**Effective hole mass and minimum direct gap in crystals of three elements**

For this comparison I took 9 crystals of three elements and calculated their effective hole mass and minimum direct gap with LDA, using CP2K 2026.2. Before these calculations, I had relaxed the crystal structures with r2SCAN. The mean atomic mass in the table follows from the formula alone, not from any calculation.

| crystal | structure | hole mass (mₑ) | minimum direct gap (eV) | mean atomic mass (u) |
|---|---|---|---|---|
| ScAl3N4 | Pm | 3.0 | 3.652 | 22.74 |
| Sc5Al3N8 | R-3m | 0.4 | 1.410 | 26.11 |
| Ti2N2O | Cc | 1.1 | 1.321 | 27.95 |
| TiGeO3 | Amm2 | 0.7 | 2.212 | 33.70 |
| ZrTiO4 | R-3m | 0.7 | 1.733 | 33.85 |
| Zr3Ge3N8 | C2 | 1.0 | 1.505 | 43.12 |
| Si5Ge6Sn | Pm | 0.1 | 0.342 | 57.91 |
| Zn3Te2Se | P3m1 | 0.2 | 0.510 | 88.39 |
| Cd5Te4Se | I-4 | 0.1 | 0.425 | 115.14 |

The minimum direct gaps range from 0.342 eV for Si5Ge6Sn up to 3.652 eV for ScAl3N4. I see a general tendency for the minimum direct gap to be larger when the effective hole mass is larger. It is a tendency, not a law. Ti2N2O and TiGeO3 break the pattern. With 1.1 mₑ, Ti2N2O has the larger effective hole mass (against 0.7 mₑ for TiGeO3), while its minimum direct gap of 1.321 eV is smaller than the 2.212 eV of TiGeO3. Averaging the minimum direct gap gives 1.972 eV for the 4 crystals that contain nitrogen and 1.044 eV for all the others.